The following table summarises the mean nearest-neighbour distance, elastic constant C12 and elastic constant C33 of 14 crystals that contain gold, each calculated with MACE-MPA-0 as implemented in MACE.

| crystal | structure | mean nearest-neighbour distance (Å) | C12 (GPa) | C33 (GPa) |
|---|---|---|---|---|
| GdAuSb2 | P4/nmm | 3.0364 | 52.28 | 87.99 |
| In2Au2SnSb | P-4m2 | 2.9223 | 57.27 | 86.74 |
| In4Au | I4_1/a | 2.9068 | 31.09 | 59.59 |
| Cu2Ag3AuSn2 | R3m | 2.8367 | 79.28 | 117.90 |
| InAgAuPd3 | P3m1 | 2.7911 | 100.63 | 223.34 |
| Sc3AuRu2 | P4/mmm | 2.7876 | 66.82 | 167.85 |
| CoAuSn | I4/mmm | 2.6732 | 52.24 | 147.10 |
| Fe2Ni3Au3 | P-4m2 | 2.6496 | 150.91 | 214.22 |
| AlNiAu | I-4m2 | 2.5724 | 74.73 | 135.58 |
| AlAuSe2 | P3m1 | 2.4553 | 37.01 | 91.03 |
| Be4InAu3 | R3 | 2.4338 | 116.31 | 172.23 |
| KNa2AuO2 | I4mm | 2.2183 | 19.96 | 45.18 |
| InAu2BiO4 | P-3m1 | 2.1199 | 66.73 | 199.09 |
| Ga2CuAuO4 | P-6m2 | 1.9837 | 72.93 | 337.47 |

Looking down the table, one sees that the elastic constant C33 mostly follows the elastic constant C12: crystals with a higher elastic constant C12 usually have a higher elastic constant C33. A comparison of Cu2Ag3AuSn2 with InAu2BiO4 runs against this tendency: Cu2Ag3AuSn2 has a higher elastic constant C12 (79.28 GPa against 66.73 GPa), and yet its elastic constant C33, 117.90 GPa, is lower than the 199.09 GPa of InAu2BiO4.